**Computed gap between filled and empty levels and maximum shift of a host atom for point defects in crystals that contain cadmium**

The table below gives the gap between filled and empty levels and maximum shift of a host atom of 7 point defects in crystals that contain cadmium, all calculated with PBEsol in the unnamed code.

```
crystal      crystal structure                                                defect  gap between filled and empty levels (eV)  max. shift of a host atom (Å)
CdPb3Te4                  R-3m    Pb-on-Te antisite (next to 6 Pb), cell of 32 atoms                                      0.00                           0.05
Zn5Cd5Te8S2                 Cm            Cd vacancy (site 4 of 5), cell of 39 atoms                                      0.00                           0.34
In2CdSiAs4               I-42m                   Cd-on-In antisite, cell of 32 atoms                                      0.00                           0.03
CdSn4Se5                  I4/m  Se vacancy (next to 1 Cd and 5 Sn), cell of 29 atoms                                      0.14                           1.64
Zn3Cd4SeS6                 R3m                     Cd interstitial, cell of 43 atoms                                      0.67                           2.23
Mg3Cd3Te2S4                 Pm   S vacancy (next to 3 Cd and 1 Mg), cell of 23 atoms                                      0.70                           0.74
ZnCd5Hg2Se8                 Cm            Se vacancy (site 1 of 8), cell of 31 atoms                                      0.81                           1.25
```

In most cases a larger maximum shift of a host atom goes with a larger gap between filled and empty levels, although there are exceptions. Take the Se vacancy in CdSn4Se5 and the S vacancy in Mg3Cd3Te2S4, which do not fit: the maximum shift of a host atom of the Se vacancy in CdSn4Se5 is larger (1.64 Å, against 0.74 Å for the S vacancy in Mg3Cd3Te2S4), whilst its gap between filled and empty levels is smaller (0.14 eV, against 0.70 eV). The same happens with the Cd interstitial in Zn3Cd4SeS6 and the Se vacancy in ZnCd5Hg2Se8. The Cd interstitial in Zn3Cd4SeS6 has the larger maximum shift of a host atom, at 2.23 Å compared with 1.25 Å, and yet its gap between filled and empty levels is smaller, at 0.67 eV compared with 0.81 eV for the Se vacancy in ZnCd5Hg2Se8. Averaged over the 3 crystals that contain selenium, the gap between filled and empty levels is 0.54 eV. For the others it is 0.17 eV.